We ran PBEsol calculations in the unnamed plane-wave code on 12 films with (11-20) faces that contain antimony, and the table shows the resulting work function, band gap and surface energy.

```
crystal	crystal structure	film	work function (eV)	band gap (eV)	surface energy (J/m²)
Mn2NiAuSb2(11-20)	R3m	8.6 Å	4.42	0.0	1.1
Ga3In2Sb5(11-20)	R3m	6.7 Å	4.60	0.0	0.5
MnSb(11-20)	NiAs type	6.0 Å	4.38	0.0	1.2
Nb2SbC(11-20)	P6_3/mmc	6.6 Å	4.07	0.0	2.1
Ga2InB2Sb5(11-20)	R3m	6.1 Å	4.16	0.0	0.3
Ti2CoCuSb2(11-20)	R3m	4.2 Å	4.33	0.0	1.3
GaBSb2(11-20)	R3m	6.0 Å	4.07	0.0	0.5
Al4SbAsP2(11-20)	R3m	6.0 Å	5.15	0.0	0.8
ZnSiSb2(11-20)	R3m	8.5 Å	4.59	0.0	0.5
In2Au3Sb5(11-20)	R3m	6.7 Å	4.54	0.0	0.3
InBSbN(11-20)	R3m	9.0 Å	4.44	0.0	0.6
InBiSbAs(11-20)	R3m	8.2 Å	4.07	0.0	0.4
```

In this table the work function and the surface energy show no clear relation to each other. Taken as a group, the 5 crystals that contain indium have a mean surface energy of 0.4 J/m², the others one of 1.1 J/m².